**Overview of lattice parameter c, band gap and volume per atom for crystals of space group P31m that contain arsenic**

Here we collect 9 crystals of space group P31m that contain arsenic and their lattice parameter c, band gap and volume per atom. Every value was calculated with LDA, using CP2K.

```
crystal	c (Å)	band gap (eV)	volume per atom (Å³)
In6As5N	6.78	0.000	25.0
Al3Ga3Sb2As3P	6.66	0.909	23.6
ScAl2Ga3As6	6.57	0.836	23.1
AlGa5As6	6.53	0.595	22.2
Al6As3P2N	6.17	0.818	18.9
Al2Ga3InAs3N3	6.03	0.000	16.6
Al6As3PN2	5.98	0.000	17.1
Al6As2PN3	5.81	0.000	15.2
Al6AsP2N3	5.77	0.000	14.9
```

On the whole, the volume per atom and the lattice parameter c go up together: a larger volume per atom tends to come with a larger lattice parameter c. The trend breaks for Al6As3PN2 and Al2Ga3InAs3N3. Al6As3PN2 has a volume per atom of 17.1 Å³ and Al2Ga3InAs3N3 one of 16.6 Å³, yet the lattice parameter c is 5.98 Å for Al6As3PN2 and 6.03 Å for Al2Ga3InAs3N3, so smaller for Al6As3PN2. In terms of lattice parameter c, Al6AsP2N3 sits at the low end with 5.77 Å and In6As5N at the high end with 6.78 Å. The 6 crystals that contain nitrogen have a mean lattice parameter c of 6.09 Å, the others one of 6.59 Å. Volumes from LDA are usually slightly smaller than measured, and the densities are correspondingly slightly high. A word of caution: some of these crystals exist only on paper, and calculations of this kind can't tell us which ones can be made.